# Table of minimum direct gap and electron affinity for films with (10-10) faces

This table gives the minimum direct gap and electron affinity of 17 films with (10-10) faces. The values come from HSE06 calculations run in VASP. The crystal structures had been relaxed with PBE before these calculations.

| crystal | crystal structure | film | minimum direct gap (eV) | electron affinity (eV) |
|---|---|---|---|---|
| HfSiO4(10-10) | P6_3mc | 5.1 Å | 6.068 | 2.705 |
| Mg2TeSe(10-10) | – | 7 Å, Se at the surface | 2.319 | 3.776 |
| InAs(10-10) | wurtzite | 7.5 Å | 1.379 | 3.918 |
| LiCl(10-10) | wurtzite | 10.2 Å | 7.054 | 1.444 |
| PbS(10-10) | P6_3mc | 10.7 Å | 1.356 | 3.944 |
| CdZnS2(10-10) | P6_3mc | 10.4 Å | 2.212 | 4.045 |
| ZnO(10-10) | wurtzite | 11.4 Å | 2.445 | 4.499 |
| Sc2AlN3(10-10) | – | 8 Å, Sc at the surface | 1.661 | 2.792 |
| NaS(10-10) | P-62m | 11.1 Å | 2.252 | 2.979 |
| ZnSe(10-10) | wurtzite | 10.5 Å | 2.698 | 3.618 |
| HgS(10-10) | P6_3mc | 11.0 Å | 1.174 | 4.892 |
| Na3ICl2(10-10) | P-3m1 | 11.0 Å | 4.112 | 2.330 |
| SiC(10-10) | P6_3mc | 8.0 Å, H-capped | 3.767 | 1.886 |
| InSb(10-10) | wurtzite | 8.1 Å | 1.285 | 3.723 |
| ScAlN2(10-10) | R-3m | 3.5 Å | 2.712 | 2.390 |
| InN(10-10) | wurtzite | 15.5 Å | 0.781 | 4.945 |
| AgHF2(10-10) | R-3m | 8.9 Å | 2.725 | 4.936 |

Among these crystals, the electron affinity is largest for InN(10-10) (4.945 eV). It is smallest for LiCl(10-10) (1.444 eV). As a rule, a larger electron affinity comes with a smaller minimum direct gap. The trend is clear but not strict.

AgHF2(10-10) and Sc2AlN3(10-10) form an exception. The electron affinity of AgHF2(10-10) is 4.936 eV, against 2.792 eV for Sc2AlN3(10-10). The minimum direct gap of AgHF2(10-10) is 2.725 eV, which is larger than the 1.661 eV of Sc2AlN3(10-10). Another exception is the pair of ZnO(10-10) and InSb(10-10). ZnO(10-10) has the larger electron affinity, with 4.499 eV against 3.723 eV. Yet the minimum direct gap of ZnO(10-10) is larger, with 2.445 eV against 1.285 eV.